Table: formation energy and density of states near the Fermi level of crystals that contain gold

The table below lists 13 crystals that contain gold with their formation energy and density of states near the Fermi level. All values were calculated with PBEsol in VASP.

| crystal | structure | formation energy (eV/atom) | DOS within 0.2 eV of the Fermi level (states/eV per atom) |
|---|---|---|---|
| TlAuP2 | R3m | 0.2843 | 0.605 |
| Ni2AuSb | Heusler | -0.0714 | 0.600 |
| Hf2In3Au3 | Amm2 | -0.2667 | 0.494 |
| Sc2ZnAuGe2 | Pmm2 | -0.6378 | 0.444 |
| CuAuSnBi | P3m1 | -0.0625 | 0.435 |
| InAgAu2Sn4 | P2/m | -0.0861 | 0.429 |
| Ag3Au3Sb2 | R3m | 0.1053 | 0.410 |
| CuAu3Sn4 | P2/m | -0.1755 | 0.330 |
| CuAgAu2Sn2 | Immm | -0.1096 | 0.329 |
| CuAuSb | P4/nmm | 0.0301 | 0.327 |
| Zr2AuPO6 | P4/mmm | -1.6201 | 0.317 |
| CdAu | Pmma | -0.1799 | 0.302 |
| Ag2AuSn2 | Aea2 | 0.0367 | 0.299 |

The density of states near the Fermi level does not follow the formation energy in any clear way in this set. TlAuP2 has the highest density of states near the Fermi level of all entries (0.605 states/eV per atom), while Ag2AuSn2 has the lowest (0.299 states/eV per atom).